### Volume per atom and shear modulus for crystals that contain silicon

The following volume per atom and shear modulus of 9 crystals that contain silicon come from calculations I ran in MACE 0.3.16 with MACE-MPA-0. These results say nothing about whether each crystal can actually be made. Some of them exist only on paper.

| crystal | volume per atom (Å³) | shear modulus (GPa) |
|---|---|---|
| SiGePb (Cm) | 27.6 | 16.1 |
| MgSiAs2 (I-42d) | 24.0 | 25.2 |
| Pt5RuSiGe2 (Pm) | 15.2 | 35.5 |
| Pt4Si3Ge (Pm) | 15.6 | 61.0 |
| Co3PdSi2Ge2 (Pm) | 13.2 | 71.7 |
| NbFeCoSi (F-43m) | 12.1 | 73.4 |
| ZrNi6Si6 (P6/mmm) | 12.2 | 107.5 |
| SiSn3O8 (R-3) | 10.4 | 113.6 |
| SiGe2SnO8 (Cmmm) | 9.9 | 129.3 |

As a rule, a higher shear modulus goes with a smaller volume per atom here, with some exceptions. Pt4Si3Ge goes against this. Its shear modulus is higher than that of Pt5RuSiGe2 (61.0 GPa against 35.5 GPa), yet its volume per atom is larger (15.6 Å³ against 15.2 Å³). The shear modulus ranges from 16.1 GPa for SiGePb to 129.3 GPa for SiGe2SnO8.